## Crystals of space group P4/mmm that contain tellurium, with calculated Young's modulus, lattice parameter a and elastic constant C44

The following 8 crystals of space group P4/mmm that contain tellurium were calculated with SevenNet-l3i5 in SevenNet, and the table reports their Young's modulus, lattice parameter a and elastic constant C44.

| crystal | Young's modulus (GPa) | a (Å) | C44 (GPa) |
|---|---|---|---|
| SnPb3Te3S | 52.15 | 4.534 | 11 |
| GeSnTe2 | 69.25 | 4.408 | 15 |
| Eu2TeS | 59.62 | 4.433 | 17 |
| Sn2TeS | 54.14 | 4.341 | 12 |
| Mg2TeS | 78.41 | 3.993 | 31 |
| Mg6TeSe2S3 | 90.51 | 3.871 | 37 |
| TiPbTeO2 | 82.74 | 4.111 | 3 |
| Hg4Te2SeS | 37.64 | 4.227 | 14 |

The highest Young's modulus in the table belongs to Mg6TeSe2S3 (90.51 GPa), and the lowest to Hg4Te2SeS (37.64 GPa). A larger lattice parameter a usually goes with a lower Young's modulus in this table. A case that does not fit is the comparison of Eu2TeS (lattice parameter a 4.433 Å, Young's modulus 59.62 GPa) with Hg4Te2SeS (lattice parameter a 4.227 Å, Young's modulus 37.64 GPa), where the larger lattice parameter a is accompanied by a higher Young's modulus.